Volume per atom and density of crystals of three elements

The chgnet package was used to calculate volume per atom and density at the CHGNet 0.3.0 level for 15 crystals of three elements, and the table reports the values obtained. Mean atomic mass is listed for reference. It is determined by the formula and not by the calculations.

```
crystal            volume per atom (Å³)  density (g/cm³)  mean atomic mass (u)
FeBO3 (R-3c)                       9.30            4.093                  22.9
NiP2O6 (P-31m)                     8.66            4.615                  24.1
GaBO3 (R-3c)                       8.92            4.787                  25.7
InBO3 (R-3c)                      10.94            5.273                  34.7
Zr3SiO8 (P2/m)                    11.91            4.994                  35.8
AlCuS2 (I-42d)                    18.72            3.429                  38.7
VSbO4 (Cmmm)                      11.58            5.657                  39.4
Ni2PF (R-3m)                      11.02            6.304                  41.8
CdSeO4 (Cmcm)                     15.16            4.661                  42.6
Zn3CdO4 (Pm)                      13.48            5.737                  46.6
ZnCd5O6 (P31m)                    16.18            6.188                  60.3
LiGa2Ru (Heusler)                 14.32            7.175                  61.9
GeSn2C (Pmn2_1)                   21.90            6.104                  80.5
Al2CdTe4 (I-4)                    34.45            4.660                  96.7
LuInAu2 (Heusler)                 20.72           13.698                 170.9
```

The largest volume per atom in the table belongs to Al2CdTe4 (34.45 Å³), the smallest to NiP2O6 (8.66 Å³). In general, where the mean atomic mass is higher, the volume per atom is larger too. Zn3CdO4 and AlCuS2 deviate from this tendency. Zn3CdO4 has the higher mean atomic mass of the two (46.6 u against 38.7 u), yet its volume per atom is smaller than that of AlCuS2 (13.48 Å³ against 18.72 Å³). The 9 crystals that contain oxygen have a mean volume per atom of 11.79 Å³. The others have a mean of 20.19 Å³.